**Calculated mean nearest-neighbour distance, maximum atomic spin moment and formation energy of crystals that contain nitrogen**

The mean nearest-neighbour distance, maximum atomic spin moment and formation energy of 8 crystals that contain nitrogen were calculated with PBEsol in VASP and are tabulated below.

```
crystal           mean nearest-neighbour distance (Å)  max. spin moment of an atom (μB)  formation energy (eV/atom)
Ni2Cu2N (P4/mmm)                                 2.01                               0.2                       0.173
Ba3Sr3V2N6 (P-6)                                 2.17                               0.3                      -0.917
Ti3VN4 (Pm-3m)                                   2.09                               0.5                      -1.757
Co3Ni3N2 (P312)                                  1.84                               0.8                      -0.057
Ta4VN5 (I4/m)                                    2.12                               1.4                      -1.106
Fe3N4 (Fd-3m)                                    1.81                               1.5                       0.021
TiCrCN (Pmmm)                                    2.06                               2.1                      -0.809
Fe2N2O7 (C2/m)                                   1.49                               3.7                      -0.273
```

A larger mean nearest-neighbour distance tends to go with a lower formation energy. The tendency does not hold for Ni2Cu2N and Fe2N2O7: the mean nearest-neighbour distance of Ni2Cu2N is larger (2.01 Å against 1.49 Å), while its formation energy is higher (0.173 eV/atom against -0.273 eV/atom). Averaged over the 3 crystals that contain vanadium, the formation energy is -1.260 eV/atom, compared with -0.189 eV/atom for the rest.